Ionisation energy, band gap and electron affinity of films that contain nitrogen

The table below lists the ionisation energy, band gap and electron affinity of 11 films that contain nitrogen, all calculated with HSEsol in the unnamed plane-wave code. The calculations were done on structures relaxed beforehand with a separate method, PBEsol.

| crystal | crystal structure | film | ionisation energy (eV) | band gap (eV) | electron affinity (eV) |
|---|---|---|---|---|---|
| Y3AlN4(11-20) | R-3m | 5.0 Å | 3.38 | 0.902 | 2.481 |
| YScN2(010) | C2/m | 6.6 Å | 3.52 | 1.895 | 1.621 |
| Sc4InN5(100) | C2/m | 13.8 Å | 3.68 | 0.458 | 3.227 |
| Sc3AlN4(010) | C2/m | 6.2 Å | 4.05 | 2.077 | 1.971 |
| YSc2N3(001) | Immm | 9.8 Å | 4.19 | 0.994 | 3.192 |
| NaLi2Sc3N3Cl3(010) | Cm | 10.0 Å | 5.23 | 3.463 | 1.766 |
| YSc2In2N5(100) | C2/m | 18.7 Å | 5.24 | 0.248 | 4.995 |
| Al2GaInN4(100) | I-4 | 6.8 Å | 5.33 | 0.874 | 4.459 |
| InN(10-10) | wurtzite | 9.2 Å | 5.68 | 0.999 | 4.678 |
| GaAlN2(11-20) | R3m | 4.7 Å | 6.15 | 2.562 | 3.584 |
| SiGeN2O(100) | P2_1 | 9.6 Å | 7.72 | 4.354 | 3.361 |

The ionisation energy ranges from 3.38 eV for Y3AlN4(11-20) up to 7.72 eV for SiGeN2O(100). Broadly speaking, the crystals with a higher ionisation energy are also those with a larger electron affinity, though the link is a tendency rather than a rule. One exception is SiGeN2O(100) compared with YSc2In2N5(100). Its ionisation energy of 7.72 eV exceeds the 5.24 eV of YSc2In2N5(100), while its electron affinity of 3.361 eV is smaller than the 4.995 eV of YSc2In2N5(100). A similar ionisation energy does not guarantee a similar electron affinity. For NaLi2Sc3N3Cl3(010) and YSc2In2N5(100) the ionisation energy is 5.23 eV and 5.24 eV, but the electron affinity is 1.766 eV and 4.995 eV.